### Table of band gap and volume per atom for crystals that contain fluorine

Values of band gap and volume per atom are given for 7 crystals that contain fluorine. They were obtained from r2SCAN calculations run in VASP 6.6.1. The mean atomic mass is fixed by the formula and does not depend on the calculations.

```
crystal                   band gap (eV)  volume per atom (Å³)  mean atomic mass (u)
Ag2F (CdI2 type)                    0.0                 14.83                    78
YSeF (R-3m)                         3.0                 21.88                    62
Zr2HF (P-4m2)                       0.0                 14.50                    51
KAgF3 (cubic perovskite)            0.0                 16.06                    41
Nb2O2F3 (C2/c)                      0.0                 12.87                    39
NbCrF6 (I4/mmm)                     0.8                 17.08                    32
Na3ScCl4F2 (I4/mmm)                 4.8                 29.79                    29
```

Extremes of volume per atom: maximum 29.79 Å³ (Na3ScCl4F2), minimum 12.87 Å³ (Nb2O2F3). Crystals with a larger band gap tend to have a larger volume per atom.